The table below lists the band gap and effective electron mass of 6 crystals that contain scandium, calculated with RPBE in SIESTA. Prior to these calculations, the geometries were relaxed with LDA. The values of the mean atomic mass derive from the formula of each crystal, not from the calculations.

```
crystal           band gap (eV)  mean atomic mass (u)  electron mass (mₑ)
ScAl2GaO6 (R3)            4.894                 26.46               0.493
ScInO3 (R-3)              3.623                 41.55               0.475
ScAlGaInO6 (R3)           3.575                 35.25               0.355
ScGaIn2O6 (R3)            2.790                 44.03               0.303
YSc2AlN4 (I-4m2)          0.390                 32.73               0.213
Sc3AlInN5 (I4mm)          0.338                 34.67               0.249
```

Crystals with a larger band gap tend to have a larger effective electron mass as well. An exception is YSc2AlN4: its band gap (0.390 eV) is larger than that of Sc3AlInN5 (0.338 eV), yet its effective electron mass (0.213 mₑ) is smaller than that of Sc3AlInN5 (0.249 mₑ). Of all entries, ScAl2GaO6 shows the largest effective electron mass, 0.493 mₑ, and YSc2AlN4 the smallest, 0.213 mₑ. Band gaps calculated with RPBE are usually smaller than measured ones.